We calculated the substitution energy, distance to the site's neighbours and change in volume per atom of 15 point defects in crystals that contain oxygen. The method was PET-OMAD-S. The program was UPET 0.3.1. The results are collected in the table below.

```
crystal    crystal structure                      defect  substitution energy (eV)  mean distance to neighbours (Å)  change in volume (%)
Ti2O3                   R-3c  Pb-doped, cell of 40 atoms                      5.40                           2.4073                 3.114
AlGaO3                   R32  Sn-doped, cell of 40 atoms                      5.21                           2.0650                 2.759
Mg3Zn2O5              I4/mmm  In-doped, cell of 50 atoms                      4.17                           2.1730                 2.135
NaLiTa2O6                 R3  Pb-doped, cell of 40 atoms                      2.70                           2.5428                 2.712
ZrO2                  rutile   Y-doped, cell of 24 atoms                      2.23                           2.2220                 2.433
SnSiO4                  Cmmm  In-doped, cell of 24 atoms                      2.01                           2.1009                 1.542
MgZnO2                  P3m1  Sn-doped, cell of 36 atoms                      1.72                           2.2408                 2.967
RuO2                P4_2/mnm  Na-doped, cell of 24 atoms                      0.43                           2.1878                 2.912
SrNb3O6                  R3m  Ba-doped, cell of 70 atoms                      0.39                           2.6982                 0.443
CaCu2O3                 Pmmn  La-doped, cell of 48 atoms                      0.23                           2.4796                 1.638
InAgO2                  R-3m  Sn-doped, cell of 28 atoms                     -0.13                           2.0975                 0.086
Zn2CdO3                 P3m1  Sn-doped, cell of 24 atoms                     -0.49                           2.1546                 0.668
TiO2                P4_2/mnm  Hf-doped, cell of 24 atoms                     -1.10                           2.0507                 2.465
IrO2                P4_2/mnm  Ga-doped, cell of 24 atoms                     -2.41                           1.9697                -0.510
Li2IrReO6                 R3  Ta-doped, cell of 40 atoms                     -3.56                           1.9665                 1.002
```

The change in volume per atom and the substitution energy tend to move together. Where the change in volume per atom is larger, the substitution energy is usually higher too. A few crystals may not follow this. The trend has exceptions, and Na-doped RuO2 and In-doped Mg3Zn2O5 are one example. Na-doped RuO2 has a larger change in volume per atom than In-doped Mg3Zn2O5 (2.912 % versus 2.135 %). Still, the substitution energy of Na-doped RuO2 is lower (0.43 eV versus 4.17 eV).